The table below lists surface energy and mean nearest-neighbour distance for 6 films with (110) faces that contain selenium, calculated with PET-MAD-S 1.6+D3(BJ) in UPET 0.3.1.

```
crystal       crystal structure    film  surface energy (J/m²)  mean nearest-neighbour distance (Å)
HgSe(110)           zinc blende  10.9 Å                  0.327                                2.625
GaAgSe2(110)              I-42d   4.3 Å                  0.438                                2.389
InAgSe2(110)              I-42d  13.1 Å                  0.456                                2.575
InCuSe2(110)              I-42d   4.2 Å                  0.495                                2.435
GaCuSe2(110)              I-42d   8.0 Å                  0.589                                2.357
CaSeO3(110)                Pnma   7.8 Å                  0.692                                1.812
```

In most cases, the crystal with the larger mean nearest-neighbour distance has the lower surface energy. InAgSe2(110) and GaAgSe2(110) do not fit the tendency. The mean nearest-neighbour distance of InAgSe2(110) is larger (2.575 Å against 2.389 Å), while its surface energy is higher (0.456 J/m² against 0.438 J/m²).